# Crystals that contain antimony, with calculated volume per atom and density

The data cover 8 crystals that contain antimony. Their volume per atom and density were computed in VASP at the PBE level. The mean atomic mass follows directly from the formula of each crystal.

```json
[
  {"crystal": "InSb", "structure": "P4/nmm", "mean atomic mass (u)": 118.29, "volume per atom (Å³)": 27.6, "density (g/cm³)": 7.122},
  {"crystal": "Sb2Se5", "structure": "C2/m", "mean atomic mass (u)": 91.20, "volume per atom (Å³)": 27.1, "density (g/cm³)": 5.596},
  {"crystal": "In3Sb2As", "structure": "I-4m2", "mean atomic mass (u)": 110.48, "volume per atom (Å³)": 34.1, "density (g/cm³)": 5.375},
  {"crystal": "In4Sb3As", "structure": "P3m1", "mean atomic mass (u)": 112.44, "volume per atom (Å³)": 34.8, "density (g/cm³)": 5.371},
  {"crystal": "GaSb2", "structure": "Pn-3m", "mean atomic mass (u)": 104.41, "volume per atom (Å³)": 35.2, "density (g/cm³)": 4.924},
  {"crystal": "Li3Ga2Sb3", "structure": "Pm-3m", "mean atomic mass (u)": 65.69, "volume per atom (Å³)": 22.8, "density (g/cm³)": 4.793},
  {"crystal": "ScBSb3", "structure": "P6/mmm", "mean atomic mass (u)": 84.21, "volume per atom (Å³)": 30.0, "density (g/cm³)": 4.660},
  {"crystal": "CsSi4Sb2", "structure": "I4/mmm", "mean atomic mass (u)": 69.82, "volume per atom (Å³)": 28.8, "density (g/cm³)": 4.020}
]
```

As a rule, a higher density comes with a higher mean atomic mass. The trend is clear but not strict. Sb2Se5 and In4Sb3As form an exception. The density of Sb2Se5 is 5.596 g/cm³, against 5.371 g/cm³ for In4Sb3As. The mean atomic mass of Sb2Se5 is 91.20 u, which is lower than the 112.44 u of In4Sb3As. In4Sb3As is less dense than Sb2Se5. Its atoms are heavier. Each atom of In4Sb3As occupies 34.8 Å³, each atom of Sb2Se5 only 27.1 Å³. That difference in volume explains the density fully.